The table lists the shear modulus, mean nearest-neighbour distance and elastic constant C44 of 15 crystals of three elements. I calculated all values with PET-OMAD-S in UPET 0.3.1.

| crystal | shear modulus (GPa) | mean nearest-neighbour distance (Å) | C44 (GPa) |
|---|---|---|---|
| La6MgAl (P4/mmm) | 13.1 | 3.4472 | 13.9 |
| Na3SI (Pm-3m) | 11.8 | 2.8474 | 8.0 |
| KYS2 (R-3m) | 28.9 | 2.8399 | 27.2 |
| HfZnAu2 (Heusler) | 23.4 | 2.8109 | 40.2 |
| RbCdCl3 (cubic perovskite) | 15.2 | 2.8011 | 11.3 |
| TaWGe (P3m1) | 59.4 | 2.6600 | 58.4 |
| Hg5SeS4 (I-4m2) | 13.6 | 2.5563 | 21.2 |
| Ga5Sb4P (R3m) | 27.5 | 2.5518 | 24.3 |
| SiSn3S8 (R-3m) | 29.1 | 2.4333 | 30.4 |
| Al4InP5 (R3m) | 38.8 | 2.3800 | 33.6 |
| Ni4Si3Ge (R3) | 35.3 | 2.3609 | 25.7 |
| Ge9Sn4C3 (P3m1) | 36.2 | 2.2393 | 31.7 |
| HfNb3N4 (Pm-3m) | 158.3 | 2.2029 | 114.8 |
| Sc2GaN3 (I4/mmm) | 148.5 | 2.1451 | 163.9 |
| Li2ZrF6 (P-31m) | 36.4 | 2.0184 | 44.7 |

Crystals with a larger mean nearest-neighbour distance mostly have a lower shear modulus. Against this trend, KYS2 has a shear modulus of 28.9 GPa, which is higher than the 13.6 GPa of Hg5SeS4, although its mean nearest-neighbour distance of 2.8399 Å is larger than the 2.5563 Å of Hg5SeS4. TaWGe and Ni4Si3Ge likewise do not follow the tendency. With 2.6600 Å against 2.3609 Å, TaWGe has the larger mean nearest-neighbour distance, while its shear modulus, 59.4 GPa, is higher than the 35.3 GPa of Ni4Si3Ge. Although Ge9Sn4C3 and HfNb3N4 match closely in mean nearest-neighbour distance (2.2393 Å against 2.2029 Å), their shear modulus is clearly different (36.2 GPa against 158.3 GPa).